Calculated values: width of the top valence band, density, shortest interatomic distance and c/a ratio of crystals of two elements

Listed below are the width of the top valence band, density, shortest interatomic distance and c/a ratio of 6 crystals of two elements. All values were calculated with PBEsol in the unnamed plane-wave code.

| crystal | top valence band width (eV) | density (g/cm³) | shortest distance (Å) | c/a |
|---|---|---|---|---|
| MgF2 (rutile) | 0.8 | 3.1 | 1.99 | 0.660 |
| SiO2 (P3_121) | 0.6 | 2.6 | 1.62 | 1.100 |
| SnS2 (CdI2 type) | 2.1 | 4.8 | 2.56 | 1.537 |
| ZrS2 (CdI2 type) | 2.3 | 4.2 | 2.53 | 1.548 |
| ZnO (wurtzite) | 1.8 | 5.7 | 1.97 | 1.615 |
| SiGe (wurtzite) | 3.5 | 3.9 | 2.39 | 1.652 |

SnS2 has the largest shortest interatomic distance in the table (2.56 Å), and SiO2 has the smallest shortest interatomic distance (1.62 Å). Where the shortest interatomic distance is larger, the width of the top valence band is mostly larger as well. Compared with SiGe, SnS2 has the larger shortest interatomic distance (2.56 Å against 2.39 Å), yet its width of the top valence band is smaller, at 2.1 eV against 3.5 eV.